Below are the density of states near the Fermi level, minimum optical phonon frequency and longitudinal speed of sound of 12 crystals that contain lithium, each obtained from a PBEsol calculation in SIESTA.

```
crystal        structure  DOS within 0.2 eV of the Fermi level (states/eV per atom)  min. optical phonon at Γ (cm⁻¹)  longitudinal speed of sound (km/s)
Li2AlRu            F-43m                                                        0.4                            260.2                               5.722
Li2AlPd            F-43m                                                        0.4                            205.8                               5.106
LiBi              P4/mmm                                                        0.3                            200.0                               2.772
LiScSn      half-Heusler                                                        0.2                            169.6                               4.634
LiCuSi             P-62m                                                        0.3                            127.9                               5.817
LiAg7              Fm-3m                                                        0.3                             61.3                               3.938
Li4NiHg2Sn           R3m                                                        0.3                             52.0                               3.597
LiAgO             P4/mmm                                                        0.1                             46.6                               4.735
CaLi4CdSn2          R-3m                                                        0.2                             42.1                               3.819
LiCuPt              Imma                                                        0.4                             34.5                               4.471
CaLi4CdSi2          R-3m                                                        0.2                             29.2                               4.791
LiCuPd              Imma                                                        0.3                             28.2                               5.003
```

In this set, the density of states near the Fermi level is no guide to the longitudinal speed of sound. For LiCuSi the longitudinal speed of sound is 5.817 km/s, the highest longitudinal speed of sound listed. For LiBi it is 2.772 km/s, the lowest longitudinal speed of sound listed.